Calculated volume per atom and density of crystals that contain arsenic

The table below collects the calculated volume per atom and density of 9 crystals that contain arsenic, obtained with PET-OMAD-S in UPET. Mean atomic masses are taken from the formula rather than from the calculations. Whether every one of these crystals can be made is not something these calculations reveal, and some exist only on paper.

\begin{tabular}{lrrr}
\hline
crystal & volume per atom (Å³) & density (g/cm³) & mean atomic mass (u) \\
\hline
NbSiAs (P4/nmm) & 15.88 & 6.830 & 65 \\
In5SbAs2P2 (R3m) & 28.24 & 5.337 & 91 \\
Zr4As5P3 (Pm) & 17.80 & 6.470 & 69 \\
AlGeAsSe (P4/mmm) & 19.44 & 5.413 & 63 \\
Al3Ga2In3As8 (Pm) & 24.73 & 4.885 & 73 \\
Ga6Sb5As (Cm) & 27.48 & 5.550 & 92 \\
Sb2AsPO10 (C2) & 13.14 & 4.597 & 36 \\
Cu3AsP (Pmm2) & 15.75 & 6.254 & 59 \\
Ag3AsS4 (I-42m) & 21.87 & 4.999 & 66 \\
\hline
\end{tabular}

Crystals with a larger volume per atom mostly have a higher mean atomic mass as well. An exception appears with In5SbAs2P2 and Ga6Sb5As. Although In5SbAs2P2 has the larger volume per atom (28.24 Å³ against 27.48 Å³), its mean atomic mass of 91 u is lower than the 92 u of Ga6Sb5As.